# Crystals that contain germanium: Debye temperature, Young's modulus and formation energy

This memo covers 15 crystals that contain germanium. For each, Debye temperature, Young's modulus and formation energy were calculated with PET-OMAD-S, using UPET 0.3.1.

\begin{tabular}{lrrrr}
\hline
crystal & structure & elastic Debye temperature (K) & Young's modulus (GPa) & formation energy (eV/atom) \\
\hline
SiGe4SnN8 & R3m & 751.5 & 382.6 & -0.2556 \\
ZrHfTi2Si4Ge4 & C2 & 468.9 & 208.9 & -0.5651 \\
Si4Ge3SnC2 & Cm & 468.6 & 152.4 & 0.2109 \\
HfSiGeN4 & Pm & 430.7 & 152.4 & -0.9372 \\
Ta4V6SiGe & P-3m1 & 366.6 & 205.0 & -0.3343 \\
Ge2SeS3 & R-3m & 345.7 & 89.2 & -0.2548 \\
BaAlGeH & P3m1 & 326.4 & 85.0 & -0.5544 \\
Hf2Si4Ge3C3 & P3m1 & 298.0 & 83.8 & 0.0608 \\
SrMg2InGe & I4mm & 282.4 & 66.5 & -0.4014 \\
Sr5Ge3H & I4/mcm & 237.6 & 51.3 & -0.5948 \\
Ge4TeSe3 & R3m & 231.4 & 58.0 & -0.1929 \\
Pt6Si2Ge & P-6 & 230.0 & 128.0 & -0.5798 \\
TaGeSnC & P3m1 & 222.1 & 73.6 & 0.6411 \\
Ge7Sn3Pb2 & Cm & 199.4 & 54.3 & 0.1434 \\
GeSn2Pb2 & Imm2 & 147.5 & 38.3 & 0.1691 \\
\hline
\end{tabular}

SiGe4SnN8 has the highest Debye temperature in the table, at 751.5 K. GeSn2Pb2 has the lowest, at 147.5 K. Crystals with a higher Debye temperature mostly have a higher Young's modulus as well. Compare Hf2Si4Ge3C3 and Pt6Si2Ge. Debye temperature: 298.0 K and 230.0 K. Young's modulus: 83.8 GPa and 128.0 GPa. So Hf2Si4Ge3C3 has the higher Debye temperature but the lower Young's modulus.

Whether each of these crystals can actually be made is not shown by these calculations. Some are known only on paper.